Crystals of two elements: birefringence, maximum zone-centre phonon frequency without LO shift and refractive index

Listed are 8 crystals of two elements. For each, birefringence, maximum zone-centre phonon frequency without LO shift and refractive index were calculated with LDA, using the unnamed code.

| crystal | birefringence, extraordinary less ordinary index | max. phonon at Γ, no LO shift (cm⁻¹) | long-wavelength refractive index |
|---|---|---|---|
| SiO2 (P3_121) | 0.0107 | 1146.7 | 1.593 |
| BN (wurtzite) | 0.0350 | 1135.3 | 2.140 |
| TiO2 (P3_121) | 0.0377 | 997.8 | 1.915 |
| GeO2 (P3_121) | 0.0352 | 919.6 | 1.800 |
| TiO2 (P4_2/nmc) | −0.4324 | 694.1 | 2.843 |
| ZrO2 (P4_2/nmc) | −0.1108 | 660.9 | 2.366 |
| Y2O3 (P-3m1) | −0.0409 | 519.8 | 2.121 |
| GaP (zinc blende) | 0.0000 | 364.7 | 3.263 |

A higher maximum zone-centre phonon frequency without LO shift mostly goes with a lower refractive index. One exception: maximum zone-centre phonon frequency without LO shift is 1135.3 cm⁻¹ for BN and 919.6 cm⁻¹ for GeO2, while refractive index is 2.140 for BN and 1.800 for GeO2, so the refractive index of BN is higher despite its higher maximum zone-centre phonon frequency without LO shift.